We report the net spin moment per atom and density of states near the Fermi level of 6 crystals that contain iron. All values were computed with PBEsol in the unnamed code.

```
crystal    structure  net moment per atom (μB)  DOS within 0.2 eV of the Fermi level (states/eV per atom)
Fe2Co4Ni        C2/m                       1.7                                                      1.003
CrFeGe         P-62m                       0.9                                                      0.879
Fe2PtSn        F-43m                       1.3                                                      0.622
Fe3C2F         P-4m2                       0.5                                                      0.602
LaFe2BiO6        R32                       0.6                                                      0.567
AlFeBi2O6      Fm-3m                       0.1                                                      0.394
```

- The density of states near the Fermi level spans from 0.394 states/eV per atom for AlFeBi2O6 to 1.003 states/eV per atom for Fe2Co4Ni.
- A larger net spin moment per atom usually goes with a higher density of states near the Fermi level in this set.
- Compare Fe2PtSn with CrFeGe. The net spin moment per atom is larger for Fe2PtSn (1.3 μB against 0.9 μB). The density of states near the Fermi level is lower for Fe2PtSn (0.622 states/eV per atom against 0.879 states/eV per atom).